For 11 films that contain nickel, the work function, surface energy and density of states near the Fermi level were calculated with PBE, using SIESTA 5.4.2, and the results are collected in the following table.

```
crystal            crystal structure    film  work function (eV)  surface energy (J/m²)  DOS within 0.2 eV of the Fermi level (states/eV per atom)
KNi2S2(101)                   I4/mmm   7.3 Å               4.027                   0.44                                                       0.89
SrCoNiAs2(100)                 I-4m2   6.0 Å               3.485                   1.05                                                       0.54
CoNiSi2Ge2(11-20)                R3m   7.8 Å               4.647                   1.21                                                       0.49
Al3Ni(11-20)                    R-3m   8.6 Å               3.954                   1.33                                                       0.43
CoNiSi2(110)                    Pmm2   6.6 Å               4.714                   1.39                                                       0.59
CoNiSiGe(010)                 Pmn2_1  10.6 Å               4.519                   2.08                                                       0.77
NiPtSi2(010)                  Pmc2_1  11.7 Å               4.499                   2.10                                                       0.50
HfNi2Sb(10-10)              P6_3/mmc   3.7 Å               3.212                   2.39                                                       1.09
CoNiSi(100)                   Pmn2_1   5.5 Å               4.653                   2.46                                                       1.22
NiCuRu2(11-20)                  R-3m   3.9 Å               4.042                   2.63                                                       1.84
NiRu(110)                     P4/mmm  16.5 Å               4.519                   2.72                                                       1.56
```

CoNiSi2(110) stands at the upper end of the range, with a work function of 4.714 eV, and HfNi2Sb(10-10) at the lower end, with 3.212 eV. Within this set of crystals, the surface energy does not appear to depend on the work function in any systematic way. KNi2S2(101) and NiCuRu2(11-20) have nearly the same work function, 4.027 eV and 4.042 eV, yet clearly different values of surface energy, 0.44 J/m² and 2.63 J/m². A mean work function of 4.606 eV is found for the 5 crystals that contain silicon, as against 3.873 eV for the rest of the table.